The table lists the effective hole mass and mean nearest-neighbour distance of 6 crystals of space group I-4 that contain arsenic, as calculated at the LDA level with VASP.

```
crystal     hole mass (mₑ)  mean nearest-neighbour distance (Å)
Al5As4P               0.26                                2.404
Al4Sb2AsP             0.25                                2.454
AlGa4As5              0.11                                2.432
Ga5As4P               0.11                                2.385
Ga4Sb2AsP             0.09                                2.431
MgZnGe2As4            0.07                                2.448
```

Of all entries, Al4Sb2AsP has the largest mean nearest-neighbour distance and Ga5As4P the smallest, with 2.454 Å and 2.385 Å respectively. The effective hole mass and the mean nearest-neighbour distance appear to be unrelated within this set.